Table of mean nearest-neighbour distance, density of states near the Fermi level and density for crystals of space group P4/mmm

For 8 crystals of space group P4/mmm we computed the mean nearest-neighbour distance, density of states near the Fermi level and density with LDA in SIESTA 5.4.2, and the results are collected in the table. The mean atomic mass is not a calculated property here. It is taken straight from the composition given by the formula.

```
crystal   mean nearest-neighbour distance (Å)  DOS within 0.2 eV of the Fermi level (states/eV per atom)  density (g/cm³)  mean atomic mass (u)
InCu2Au                                 2.699                                                       0.27           12.512                 109.7
ZrHgSeO2                                2.318                                                       0.31            7.545                  80.6
HfNbC2                                  2.243                                                       0.29           10.771                  73.9
GaAlAs2                                 2.635                                                       0.49            5.586                  61.6
Al2NiRh                                 2.491                                                       0.40            7.356                  53.9
ZrNbC2                                  2.262                                                       0.31            7.422                  52.0
Al4CuRh                                 2.509                                                       0.46            4.712                  45.7
TiNbC2                                  2.175                                                       0.31            6.590                  41.2
```

In the density of states near the Fermi level column the two ends are GaAlAs2 and InCu2Au: GaAlAs2 has the highest density of states near the Fermi level with 0.49 states/eV per atom, and InCu2Au the lowest density of states near the Fermi level with 0.27 states/eV per atom. Most crystals with a higher density of states near the Fermi level show a lower density, but this holds as a tendency rather than a rule. An example that breaks the trend is GaAlAs2, which has a higher density of states near the Fermi level than Al4CuRh (0.49 states/eV per atom and 0.46 states/eV per atom) but a density that is higher (5.586 g/cm³ and 4.712 g/cm³).